Listed below are the effective hole mass and density of 8 crystals of space group C2/m. All values were calculated at the PBEsol level, with SIESTA 5.4.2 used throughout.

| crystal | hole mass (mₑ) | density (g/cm³) |
|---|---|---|
| YSc4InN6 | 0.456 | 5.39 |
| MgTiO3 | 2.124 | 3.80 |
| Sc6AlInN8 | 0.352 | 4.90 |
| Ca2MgC3N6 | 0.924 | 2.37 |
| MgSiO3 | 2.598 | 3.31 |
| CsRbLi4Br6 | 0.896 | 3.61 |
| Mg4ZnSe5 | 0.535 | 4.54 |
| Mg3Te2S | 0.303 | 4.28 |

A larger effective hole mass is, in most cases, accompanied by a lower density. YSc4InN6 goes against this: its effective hole mass is larger than that of Mg3Te2S (0.456 mₑ against 0.303 mₑ), yet its density is higher (5.39 g/cm³ against 4.28 g/cm³). Among the crystals listed, the density is highest for YSc4InN6, at 5.39 g/cm³, and lowest for Ca2MgC3N6, at 2.37 g/cm³. Averaged over the 5 crystals that contain magnesium, the density is 3.66 g/cm³. For the remaining crystals, the average is 4.63 g/cm³.